## Calculated maximum zone-centre phonon frequency without LO shift, mean nearest-neighbour distance and formation energy of crystals that contain cobalt

The table lists the maximum zone-centre phonon frequency without LO shift, mean nearest-neighbour distance and formation energy of 11 crystals that contain cobalt, calculated with MACE-MPA-0 in MACE 0.3.16.

```
crystal      structure  max. phonon at Γ, no LO shift (cm⁻¹)  mean nearest-neighbour distance (Å)  formation energy (eV/atom)
Mg2Co3Pt3C2      P-4m2                                   577                               2.1204                      −0.117
CoPd2PtSi4          Pm                                   374                               2.3722                      −0.588
Co2PdRuSi8      P4/mmm                                   361                               2.3436                      −0.372
AlCo2W         Heusler                                   317                               2.5341                      −0.201
TaNbCo2Ru2        Imm2                                   310                               2.5652                      −0.153
CoWSi2Ge2       P4/mmm                                   302                               2.5204                      −0.025
CoNi3Pd4           R3m                                   260                               2.5786                       0.071
CoNi2Cu2           R3m                                   257                               2.4917                       0.034
Co3Cu2Pt3          R3m                                   243                               2.5643                       0.003
CoCu2Ag           Pmmm                                   216                               2.5583                       0.223
VCo          CsCl type                                   173                               2.4987                      −0.047
```

Mg2Co3Pt3C2 shows the highest maximum zone-centre phonon frequency without LO shift of the set, 577 cm⁻¹, and VCo the lowest, 173 cm⁻¹. A higher maximum zone-centre phonon frequency without LO shift generally goes with a lower formation energy. CoNi3Pd4 and VCo depart from this. CoNi3Pd4 has the higher maximum zone-centre phonon frequency without LO shift (260 cm⁻¹ against 173 cm⁻¹), yet its formation energy is higher (0.071 eV/atom against −0.047 eV/atom).